Calculated maximum atomic spin moment and density of states near the Fermi level across point defects in crystals that contain niobium

Here are 6 point defects in crystals that contain niobium with their maximum atomic spin moment and density of states near the Fermi level. None of these numbers were measured. They come from LAK calculations run in VASP 6.6.1. The structures themselves were not relaxed here. That was done before, with PBEsol.

| crystal | crystal structure | defect | max. spin moment of an atom (μB) | DOS within 0.4 eV of the Fermi level (states/eV per atom) |
|---|---|---|---|---|
| TaNbVN3 | P3m1 | V vacancy, cell of 23 atoms | 0.616 | 0.3 |
| Ti2NbMoN4 | P3m1 | Nb-on-Ti antisite (site 1 of 2), cell of 32 atoms | 0.404 | 0.4 |
| ZrNbC2 | R-3m | Mn-doped, cell of 28 atoms | 0.000 | 0.3 |
| TaNbAlCo | F-43m | W-doped, cell of 32 atoms | 1.581 | 0.6 |
| Nb3Co3Si2Ge | P-6 | 25% Ga | 1.411 | 0.6 |
| Nb4MnC2S4 | P2/m | 25% Br | 4.200 | 0.3 |

The maximum atomic spin moment ranges from 0.000 μB for Mn-doped ZrNbC2 up to 4.200 μB for Nb4MnC2S4 with 25% Br. The density of states near the Fermi level and the maximum atomic spin moment vary here without a clear connection.